**Calculated band gaps of crystals that contain oxygen**

Using VASP with TASK, we calculated the band gaps of 10 crystals that contain oxygen. The results are tabulated here. Geometry relaxation had been carried out with HSE06 before these calculations. The mean atomic mass is not a calculated result but follows from the formula.

| crystal | mean atomic mass (u) | band gap (eV) |
|---|---|---|
| TiSiO4 (F-43m) | 23.32 | 5.168 |
| ZrSiO4 (I4_1/amd) | 30.55 | 6.034 |
| LaYAl2O6 (P4/mmm) | 37.78 | 4.514 |
| Ba2AlRuO6 (Fm-3m) | 49.87 | 0.835 |
| SrSnO3 (Imma) | 50.87 | 3.317 |
| BaO2 (I4/mmm) | 56.44 | 3.816 |
| Ba2GeO4 (I4/mmm) | 58.76 | 4.029 |
| Ba2TlRuO6 (Fm-3m) | 67.61 | 0.180 |
| ScAuO2 (R-3m) | 68.48 | 2.778 |
| TaNO (P2_1/c) | 70.32 | 2.809 |

- Where the band gap is larger, the mean atomic mass is usually lower.
- An exception is Ba2GeO4, whose band gap of 4.029 eV exceeds that of Ba2AlRuO6 (0.835 eV), yet whose mean atomic mass (58.76 u) is higher than that of Ba2AlRuO6 (49.87 u).
- With 6.034 eV, the band gap of ZrSiO4 is the largest in the set. At the other end, Ba2TlRuO6 has 0.180 eV.